## Values of outward shift of the neighbours, maximum shift of a host atom and defect formation energy across point defects in crystals that contain indium

Calculations with PET-MAD-S 1.6 in UPET give the outward shift of the neighbours, maximum shift of a host atom and defect formation energy of 7 point defects in crystals that contain indium, collected in the table.

```
crystal     crystal structure                                              defect  mean outward shift of neighbours (Å)  max. shift of a host atom (Å)  defect formation energy (eV)
Ti3InN4                 Pm-3m          N vacancy (next to 6 Ti), cell of 31 atoms                                  0.10                           0.10                         3.587
Ga3InAsP3                  Cm          Ga vacancy (site 3 of 3), cell of 31 atoms                                 -0.14                           0.20                         4.305
InCuSe2                 I-42d                        Se vacancy, cell of 31 atoms                                  0.05                           0.61                         2.211
AlGaInAs3                Pmm2   Ga-on-In antisite (site 2 of 2), cell of 24 atoms                                 -0.14                           0.14                        -0.058
Al3InCu2                 Fmm2                 In-on-Cu antisite, cell of 36 atoms                                  0.15                           0.28                         1.779
LaIn5Ir                P4/mmm  Ir-on-In antisite (11-fold site), cell of 28 atoms                                 -0.15                           0.57                         1.574
InAu2Sn2Sb              P-4m2                 Sn-on-Sb antisite, cell of 24 atoms                                 -0.03                           0.03                        -0.221
```

The In-on-Cu antisite in Al3InCu2 has the largest outward shift of the neighbours in the table at 0.15 Å, while the Ir-on-In antisite in LaIn5Ir has the smallest at -0.15 Å. Knowing the outward shift of the neighbours of a crystal in this table says little about its defect formation energy.